Calculations with PBE in VASP were carried out for 12 crystals that contain calcium, and the resulting mean nearest-neighbour distance, effective electron mass and band gap are collected below. The mean atomic mass is not a result of the calculations but follows from the formula.

| crystal | structure | mean atomic mass (u) | mean nearest-neighbour distance (Å) | electron mass (mₑ) | band gap (eV) |
|---|---|---|---|---|---|
| Ca2In2O5 | Ima2 | 43 | 2.15 | 0.3 | 1.01 |
| SrCaSn2O6 | Fm-3m | 46 | 2.21 | 0.2 | 1.15 |
| CaAg2O2 | C2/c | 58 | 2.12 | 0.9 | 1.34 |
| CaZn3O4 | P-43m | 38 | 2.05 | 0.2 | 1.45 |
| Ca3ZrSn2O9 | Cmmm | 40 | 2.15 | 0.3 | 2.43 |
| Ca2SnO4 | Pbam | 38 | 2.18 | 0.4 | 2.71 |
| CaZrHfPbO6 | F-43m | 61 | 2.24 | 0.4 | 3.04 |
| Ba7CaZr8O24 | Pm-3m | 53 | 2.28 | 0.5 | 3.14 |
| BaCaRe2H18 | P-3m1 | 26 | 1.78 | 1.6 | 3.56 |
| SrCaHf2O6 | Fm-3m | 58 | 2.23 | 0.5 | 3.70 |
| CaZrO3 | R-3 | 36 | 2.11 | 1.9 | 4.79 |
| KCaF3 | cubic perovskite | 27 | 2.43 | 0.6 | 6.13 |

On the whole, the band gap is larger where the effective electron mass is larger, although the tendency is not strict. One departure from this is found for CaAg2O2 compared with CaZrHfPbO6. The effective electron mass is larger for CaAg2O2 (0.9 mₑ against 0.4 mₑ), but the band gap is smaller (1.34 eV against 3.04 eV). The tendency is also broken by Ca2In2O5 and CaZn3O4: the effective electron mass is larger for Ca2In2O5 (0.3 mₑ) than for CaZn3O4 (0.2 mₑ), yet the band gap of Ca2In2O5, 1.01 eV, is smaller than the 1.45 eV found for CaZn3O4.